**Results table: maximum zone-centre phonon frequency without LO shift, electron mean free path at 300 K, phonon-limited resistivity at 300 K and minimum optical phonon frequency of crystals that contain silver**

Below are 13 crystals that contain silver with their maximum zone-centre phonon frequency without LO shift, electron mean free path at 300 K, phonon-limited resistivity at 300 K and minimum optical phonon frequency, as calculated using the unnamed plane-wave code with r2SCAN.

| crystal | structure | max. phonon at Γ, no LO shift (cm⁻¹) | electron mean free path at 300 K (nm) | resistivity from phonons at 300 K (μΩ cm) | min. optical phonon at Γ (cm⁻¹) |
|---|---|---|---|---|---|
| InAg2Au | P-6m2 | 159.36 | 15 | 8 | 47.29 |
| GaAgPtRu | F-43m | 210.44 | 5 | 20 | 128.60 |
| CuAg | WC type | 206.99 | 21 | 4 | 89.78 |
| CuAgPt | half-Heusler | 221.85 | 25 | 12 | 137.15 |
| TiAl2Ag | P-6m2 | 333.80 | 8 | 24 | 93.21 |
| In2Ag | antifluorite | 128.12 | 12 | 8 | 103.07 |
| TiAlAg2 | P4mm | 307.58 | 8 | 17 | 87.79 |
| GaAg | WC type | 179.30 | 9 | 12 | 78.47 |
| Al2CoAg | Heusler | 291.96 | 8 | 15 | 133.31 |
| AlAg | P-3m1 | 336.65 | 20 | 8 | 54.97 |
| InAg2Au | P4/mmm | 144.06 | 15 | 7 | 67.81 |
| ZrAg | P4/nmm | 211.58 | 9 | 16 | 124.65 |
| AgPt | WC type | 177.19 | 23 | 4 | 59.54 |

Electron mean free path at 300 K ranges from 5 nm for GaAgPtRu up to 25 nm for CuAgPt. As a general tendency, a higher phonon-limited resistivity at 300 K goes with a shorter electron mean free path at 300 K in this table. Compare CuAgPt with InAg2Au (P4/mmm). The phonon-limited resistivity at 300 K of CuAgPt is higher (12 μΩ cm against 7 μΩ cm), yet its electron mean free path at 300 K (25 nm) is longer than that of InAg2Au (P4/mmm) (15 nm).